# Sheets that contain tin: effective electron mass and ionisation energy

I calculated the effective electron mass and ionisation energy of 9 sheets that contain tin with r2SCAN+D3(BJ), using VASP, and collected the results in the table below.

| crystal | form | electron mass (mₑ) | ionisation energy (eV) |
|---|---|---|---|
| ZrSn3Se8 | single layer | 0.31 | 6.36 |
| SnSe2 | single layer | 0.32 | 6.33 |
| SnO2 | single layer | 0.35 | 8.74 |
| SnSeS | single layer | 0.34 | 6.47 |
| Hf2SnS6 | 2 layers | 0.46 | 6.89 |
| GeSn2Se6 | 2 layers | 0.32 | 6.12 |
| Zr2HfSnS8 | single layer | 0.39 | 6.86 |
| Zr2PtSnS8 | single layer | 0.41 | 6.68 |
| SnS2 | 4 layers | 0.40 | 7.02 |

Most crystals with a higher ionisation energy also come out with a larger effective electron mass. Against this tendency, the effective electron mass of SnO2 (0.35 mₑ) is smaller than that of Zr2PtSnS8 (0.41 mₑ), although SnO2 has a higher ionisation energy (8.74 eV against 6.68 eV).